### Results for crystals of space group P6/mmm that contain silicon: shear modulus and lattice parameter a

Calculated shear modulus and lattice parameter a for 18 crystals of space group P6/mmm that contain silicon are tabulated here. Method: PET-OMat-S, program: UPET.

```
crystal   shear modulus (GPa)  a (Å)
YSi2                    11.84  4.111
NbSi2                   35.15  4.409
TiFe6Si6                89.88  4.851
TaFe6Si6                89.02  4.859
Ni6MoSi6               103.00  4.861
HfFe6Si6                87.36  4.882
MgCo6Si6               105.44  4.890
ZrFe6Si6                91.34  4.895
SmNi2Si3                68.16  5.131
PrNi2Si3                59.80  5.184
LaNi2Si3                54.86  5.220
LaFe3Si2                57.61  5.330
LiRu3Si2                39.36  5.401
LaPd2Si3                36.01  5.404
NaRu3Si2                54.32  5.501
LaOs3Si2                74.28  5.634
ThRu3Si2               102.54  5.641
YMg3Si2                 33.46  5.795
```

Across these entries the lattice parameter a and the shear modulus vary without a clear pattern between them. Replacing one element by the next one down its group moves the shear modulus up at some steps and down at others: TiFe6Si6 89.88 GPa, ZrFe6Si6 91.34 GPa, HfFe6Si6 87.36 GPa.